**Calculated density of states near the Fermi level and mean nearest-neighbour distance for crystals that contain silicon**

For 7 crystals that contain silicon, density of states near the Fermi level and mean nearest-neighbour distance were computed using WC in SIESTA 5.4.2, and the results are collected below. The column for mean atomic mass is taken from the formula of each crystal.

```
crystal	structure	mean atomic mass (u)	DOS within 0.2 eV of the Fermi level (states/eV per atom)	mean nearest-neighbour distance (Å)
ZrTiSiN	R3m	45	0.5	2.28
ZrVSiN	R3m	46	0.7	2.22
TiSiGe	C2/c	50	0.4	2.57
ZrVSi2	P2_1/m	50	0.6	2.51
ZrSiGe	C2/c	64	0.3	2.69
ZrHfSi2	P2_1/m	81	0.2	2.59
TiTaSiGe	Pmmm	82	0.5	2.59
```

A larger mean nearest-neighbour distance tends to come with a lower density of states near the Fermi level in this set. Not every pair fits. TiTaSiGe has 2.59 Å for the mean nearest-neighbour distance and TiSiGe has 2.57 Å, but the density of states near the Fermi level of TiTaSiGe (0.5 states/eV per atom) is higher than that of TiSiGe (0.4 states/eV per atom). The density of states near the Fermi level ranges from 0.2 states/eV per atom for ZrHfSi2 to 0.7 states/eV per atom for ZrVSiN.